### Computed electronic permittivity and volume per atom of crystals that contain zirconium

For 6 crystals that contain zirconium, the electronic permittivity and volume per atom were calculated at the PBEsol level in VASP. The results are tabulated below.

```
crystal	electronic relative permittivity	volume per atom (Å³)
ZrIrSb (half-Heusler)	15.89	20.76
ZrHfPb2O6 (P4mm)	6.17	14.21
ZrO2 (rutile)	5.15	12.73
ZrHf3O8 (P2/m)	4.83	12.44
ZrHfSi2O8 (P-4m2)	4.01	11.31
BaZrAl2O6 (P4/mmm)	5.57	10.46
```

As a rule, where the electronic permittivity was higher, the volume per atom was larger too. The trend did not hold for BaZrAl2O6 compared with ZrHf3O8. Although BaZrAl2O6 had the higher electronic permittivity (5.57 versus 4.83), its volume per atom (10.46 Å³) was smaller than that of ZrHf3O8 (12.44 Å³). Of all entries, ZrIrSb had the largest volume per atom (20.76 Å³) and BaZrAl2O6 the smallest (10.46 Å³). It was not determined here whether each crystal could actually be produced. Some existed only as calculated structures.